### Computed band gaps for crystals of space group I-42m

For 15 crystals of space group I-42m I computed the band gaps with LDA (VWN). The calculations were carried out in FLEUR MaX-R8.1, and the table summarizes the results. All calculations start from structures that I relaxed previously with r2SCAN. The mean atomic mass is given for reference and comes from the chemical formula, not from any calculation. It is well established that LDA (VWN) tends to give band gaps below the measured values. The calculations do not indicate which of these crystals can be synthesized, and some of them are purely hypothetical.

```
crystal     mean atomic mass (u)  band gap (eV)
Au2HgSiSe4                117.31          0.000
Cu2HgSiTe4                108.27          0.000
GaCd2AgSe4                 89.79          0.169
GaInAu2S4                  88.34          0.000
Cu2HgSiSe4                 83.96          0.000
Mg2AlCuTe4                 81.19          1.318
Li2HgSiSe4                 69.80          1.064
Ga3AlAs4                   66.98          0.613
GaCd2AgS4                  66.33          0.755
GaInAg2S4                  66.07          0.247
NaLaHf2O6                  61.49          3.825
Mg2AlCuSe4                 56.88          1.307
GaInCu2S4                  54.98          0.150
Zn2GaCuS4                  49.03          1.157
Li2GaInS4                  40.83          1.838
```

The mean atomic mass and the band gap broadly run against each other in this table. A higher mean atomic mass usually comes with a smaller band gap. This does not hold for Mg2AlCuTe4 and GaInCu2S4. Although Mg2AlCuTe4 has the higher mean atomic mass (81.19 u against 54.98 u), its band gap (1.318 eV) is larger than that of GaInCu2S4 (0.150 eV). Along GaInCu2S4 0.150 eV, GaInAg2S4 0.247 eV, GaInAu2S4 0.000 eV, where one element descends its group, the band gap follows no single direction.